For 11 films with (100) faces, surface energy, ionisation energy, band gap and electron affinity were calculated with r2SCAN in the unnamed plane-wave code and are given in the table.

```
crystal	crystal structure	film	surface energy (J/m²)	ionisation energy (eV)	band gap (eV)	electron affinity (eV)
Mg4Zn3O7(100)	C2/m	9.5 Å	1.43	4.4	2.148	2.3
AgSbS(100)	Pnma	18.5 Å	0.27	4.8	0.435	4.4
GaInSb2(100)	Pmn2_1	6.7 Å	0.50	4.8	0.468	4.4
In5Sb2P3(100)	Imm2	4.3 Å	0.45	5.4	1.798	3.6
Ag3PSe4(100)	Pmn2_1	15.7 Å	0.27	5.5	1.230	4.3
MgZn4S5(100)	Imm2	5.7 Å	0.60	6.3	3.083	3.2
Sr2TiSnO6(100)	I4/m	11.3 Å	1.26	6.5	3.237	3.3
NbGaO4(100)	I-4m2	5.7 Å	0.90	6.7	2.260	4.5
BiVO4(100)	I4_1/amd	11.0 Å	0.38	7.7	2.785	4.9
HfSnO4(100)	Cmmm	13.6 Å	1.17	7.8	2.053	5.7
SiO2(100)	P4_32_12	5.0 Å	0.79	8.9	6.665	2.3
```

In band gap, the table spanned 0.435 eV (AgSbS(100)) to 6.665 eV (SiO2(100)). A tendency showed between ionisation energy and band gap: the two mostly rose together.

Against this tendency, HfSnO4(100) had a higher ionisation energy than MgZn4S5(100) (7.8 eV and 6.3 eV) but a smaller band gap (2.053 eV and 3.083 eV). Crystals that contain antimony, 3 in all, averaged 0.900 eV in band gap, against 2.933 eV for the remaining ones.